For each of 11 point defects in crystals that contain sulfur, we calculated the maximum gap near the Fermi level and substitution energy with PBEsol, using CP2K.

```
crystal,crystal structure,defect,max. gap near the Fermi level (eV),substitution energy (eV)
HfSnS4,Imma,"Al-doped, cell of 24 atoms",0.2,-1.176
Cu2ZnSnS4,I-4,"Ga-doped, cell of 32 atoms",0.3,-0.855
SnS2,I4_1/amd,"Pb-doped, cell of 24 atoms",0.5,1.066
SrCu2S2,I4/mmm,"N-doped, cell of 25 atoms",0.5,3.105
Mn2SeS,R-3m,"Br-doped, cell of 28 atoms",0.7,0.431
Ga2TeSO,Imm2,"As-doped, cell of 30 atoms",0.9,1.493
Cs2S3,Cmc2_1,"Se-doped, cell of 30 atoms",1.2,0.145
CdS,wurtzite,"Li-doped, cell of 36 atoms",1.2,0.194
Zr2HfSnS2O6,Fmm2,"Ti-doped, cell of 24 atoms",1.9,1.298
Mg2GaAgS4,Pmn2_1,"Li-doped, cell of 32 atoms",2.3,-1.997
K3NaS2O8,P-3m1,"Sr-doped, cell of 42 atoms",5.1,1.261
```

- The maximum gap near the Fermi level ranges from 0.2 eV for Al-doped HfSnS4 to 5.1 eV for Sr-doped K3NaS2O8.
- We see no consistent pattern linking substitution energy to maximum gap near the Fermi level among these crystals.
- If we split the table into crystals that contain oxygen and those that do not, the 3 in the first group have a mean maximum gap near the Fermi level of 2.6 eV and the rest a mean of 0.9 eV.

The defects are neutral, and their energies are for atoms exchanged with the pure elements.